This page collects the calculated net spin moment per atom and density of states near the Fermi level of 12 films with (010) faces, obtained with PBE in VASP.

| crystal | crystal structure | film | net moment per atom (μB) | DOS within 0.2 eV of the Fermi level (states/eV per atom) |
|---|---|---|---|---|
| Ti2CrN3(010) | Immm | 8.4 Å | 0.4 | 0.36 |
| VBiN2F2(010) | Cmmm | 7.5 Å | 0.0 | 0.47 |
| FeSb2(010) | Pnnm | 9.8 Å | 0.5 | 0.78 |
| FeCoB2(010) | Amm2 | 5.7 Å | 0.4 | 0.85 |
| FeCo(010) | P2_1/m | 12.0 Å | 2.2 | 0.94 |
| MnReW2(010) | – | 9 Å, Mn at the surface | 0.7 | 0.97 |
| Ti2Fe3Co5(010) | – | 10 Å, Ti at the surface | 1.3 | 1.01 |
| Nb2CoW2Mo(010) | – | 9 Å, Co at the surface | 0.2 | 1.04 |
| Fe3CoNiPt(010) | Amm2 | 7.4 Å | 1.9 | 1.08 |
| Fe3Ni2(010) | Fmmm | 5.7 Å | 1.9 | 1.16 |
| FeCo2Pt3(010) | C2/m | 5.7 Å | 1.4 | 1.23 |
| MnFe2Co(010) | Imm2 | 6.0 Å | 2.5 | 1.28 |

MnFe2Co(010) has the highest density of states near the Fermi level in the table, 1.28 states/eV per atom, and Ti2CrN3(010) the lowest density of states near the Fermi level, 0.36 states/eV per atom. Where the net spin moment per atom is larger, the density of states near the Fermi level is usually higher too. Compare FeSb2(010) and Nb2CoW2Mo(010): the net spin moment per atom of FeSb2(010) is larger (0.5 μB against 0.2 μB), but its density of states near the Fermi level is lower (0.78 states/eV per atom against 1.04 states/eV per atom). The density of states near the Fermi level averages 1.04 states/eV per atom among the 8 crystals that contain iron and 0.71 states/eV per atom among the rest.